## Calculated shear modulus, elastic constant C13 and density for elemental crystals

For 11 elemental crystals, shear modulus, elastic constant C13 and density were calculated with PET-OMAD-S in UPET 0.3.1. The table sums up what came out.

| crystal | shear modulus (GPa) | C13 (GPa) | density (g/cm³) |
|---|---|---|---|
| Os (hcp) | 238 | 191 | 22.8 |
| Hf (hcp) | 45 | 62 | 13.6 |
| Rh (hcp) | 133 | 217 | 12.7 |
| Bi (R-3m) | 14 | 26 | 10.1 |
| Sn (I4_1/amd) | 12 | 31 | 7.4 |
| Sb (P6/mmm) | 15 | 23 | 7.2 |
| Zr (hcp) | 29 | 65 | 6.7 |
| Te (P3_221) | 26 | 28 | 6.7 |
| Sn (R-3) | 20 | 27 | 6.5 |
| Ge (R-3) | 37 | 34 | 5.9 |
| Si (I4/mmm) | 36 | 53 | 2.2 |

Sorting by shear modulus mostly sorts by elastic constant C13 as well: crystals with a higher shear modulus generally show a higher elastic constant C13. Sb and Sn (I4_1/amd) are a case where it does not hold. Sb has 15 GPa for shear modulus and Sn (I4_1/amd) has 12 GPa, yet the elastic constant C13 of Sb is lower, at 23 GPa against 31 GPa. A further case is Ge. With 37 GPa, it has the higher shear modulus compared with 29 GPa for Zr, yet its elastic constant C13 of 34 GPa is lower than the 65 GPa found for Zr. Os comes out on top for shear modulus with 238 GPa, while Sn (I4_1/amd) sits at the bottom with 12 GPa.